The lattice parameter a, estimated Vickers hardness, entropy at 298 K and c-axis thermal expansion coefficient at 300 K of 10 crystals with the wurtzite structure are collected here. Each value is the result of a calculation with PET-OMAD-S in UPET 0.3.1.

| crystal | a (Å) | estimated Vickers hardness (GPa) | entropy at 298 K (J/(K·mol of atoms)) | c-axis thermal expansion coefficient at 300 K (×10⁻⁶/K) |
|---|---|---|---|---|
| GaSb | 4.306 | 4 | 40 | 6.83 |
| SnC | 3.558 | 12 | 21 | 6.25 |
| GaN | 3.183 | 15 | 17 | 5.49 |
| BP | 3.180 | 21 | 11 | 4.50 |
| SiC | 3.078 | 28 | 9 | 4.22 |
| InSb | 4.595 | 3 | 45 | 2.81 |
| BN | 2.541 | 54 | 4 | 2.35 |
| BAs | 3.361 | 16 | 17 | 1.08 |
| AlSb | 4.340 | 4 | 34 | −0.13 |
| AlAs | 4.006 | 5 | 28 | −0.36 |

No clear trend links the lattice parameters a to the c-axis thermal expansion coefficients at 300 K in these data.